### Summary: change in volume per atom and distance to the site's neighbours of lead-doped crystals

For 9 lead-doped crystals I computed the change in volume per atom and distance to the site's neighbours with PBEsol in the unnamed code. The table gives the results.

| crystal | crystal structure | defect | change in volume (%) | mean distance to neighbours (Å) |
|---|---|---|---|---|
| Sn | diamond | Pb-doped, cell of 32 atoms | 0.58 | 2.89 |
| AlSb | zinc blende | Pb-doped, cell of 54 atoms | 1.27 | 2.91 |
| WSi2 | I4/mmm | Pb-doped, cell of 48 atoms | 2.78 | 2.78 |
| FeCo | CsCl type | Pb-doped, cell of 32 atoms | 2.81 | 2.56 |
| AlAs | zinc blende | Pb-doped, cell of 54 atoms | 1.46 | 2.73 |
| GaAlAs2 | P3m1 | Pb-doped, cell of 48 atoms | 1.89 | 2.70 |
| FeNi3 | Cu3Au type | Pb-doped, cell of 32 atoms | 3.77 | 2.61 |
| W | bcc | Pb-doped, cell of 54 atoms | 0.67 | 2.82 |
| Pt | fcc | Pb-doped, cell of 27 atoms | 1.61 | 2.81 |

As a tendency, the crystals whose distance to the site's neighbours is larger have a smaller change in volume per atom. One exception is Pb-doped AlSb: its distance to the site's neighbours is larger than that of Pb-doped Sn (2.91 Å against 2.89 Å), yet its change in volume per atom is larger (1.27 % against 0.58 %). The distance to the site's neighbours ranges from 2.56 Å for Pb-doped FeCo to 2.91 Å for Pb-doped AlSb.